Calculations with HSE03 in VASP yield the minimum direct gap, electron affinity and ionisation energy of the 9 films with (11-20) faces in the table. The crystal structures had been relaxed beforehand with PBEsol.

| crystal | crystal structure | film | minimum direct gap (eV) | electron affinity (eV) | ionisation energy (eV) |
|---|---|---|---|---|---|
| CdHgSeS(11-20) | R3m | 6.4 Å | 1.81 | 4.185 | 6.0 |
| Al3B5Sb2N10(11-20) | – | 7 Å, Sb at the surface | 2.98 | 2.601 | 5.6 |
| AgHF2(11-20) | R-3m | 9.3 Å | 3.49 | 3.512 | 7.0 |
| Be3CdSeS3(11-20) | R3m | 3.6 Å | 4.08 | 2.897 | 7.0 |
| GaInSb2(11-20) | P3m1 | 8.9 Å | 1.61 | 3.695 | 5.0 |
| BN(11-20) | wurtzite | 3.8 Å | 3.83 | 3.667 | 6.9 |
| Si2Ge(11-20) | P3m1 | 7.8 Å, H-capped | 1.69 | 3.285 | 5.0 |
| In2CS(11-20) | P3m1 | 5.7 Å | 0.71 | 4.278 | 5.0 |
| Tl3IBr2(11-20) | P-6m2 | 4.5 Å | 3.43 | 2.412 | 5.6 |

The minimum direct gap ranges from 0.71 eV for In2CS(11-20) to 4.08 eV for Be3CdSeS3(11-20). As a tendency, crystals whose minimum direct gap is larger also have a higher ionisation energy. The tendency does not hold for Tl3IBr2(11-20) and CdHgSeS(11-20): the minimum direct gap of Tl3IBr2(11-20) is larger (3.43 eV against 1.81 eV), but its ionisation energy, 5.6 eV, is lower than that of CdHgSeS(11-20), 6.0 eV. AgHF2(11-20) and Tl3IBr2(11-20) have nearly the same minimum direct gap, 3.49 eV and 3.43 eV, but clearly different values of ionisation energy, 7.0 eV and 5.6 eV.